Listed below are the volume per atom and bulk modulus of 9 crystals of four elements. All values were calculated at the PET-OMat-S level, with UPET 0.3.1 used throughout.

```
crystal	structure	volume per atom (Å³)	bulk modulus (GPa)
In2BSb2As	P3m1	27.81	48
LiFe6Si2Ge2	R3m	12.32	145
Sr2Au3PdGe4	Ibam	21.71	67
Al3GaSb2As2	P-4m2	26.69	56
LuScBiP	P2_1/m	23.88	71
MgZnCd2Te4	I-4	34.07	36
GdCo2GeSn	I4mm	18.02	97
TaWMoN3	R3	10.51	358
Sc4GaInN6	Pmmm	11.53	188
```

Where the volume per atom is larger, the bulk modulus is mostly lower. A departure from this tendency is seen for LuScBiP and Sr2Au3PdGe4. Although the volume per atom of LuScBiP (23.88 Å³) is larger than that of Sr2Au3PdGe4 (21.71 Å³), its bulk modulus is higher, at 71 GPa against 67 GPa. The largest volume per atom in the table is found for MgZnCd2Te4 (34.07 Å³), and the smallest for TaWMoN3 (10.51 Å³).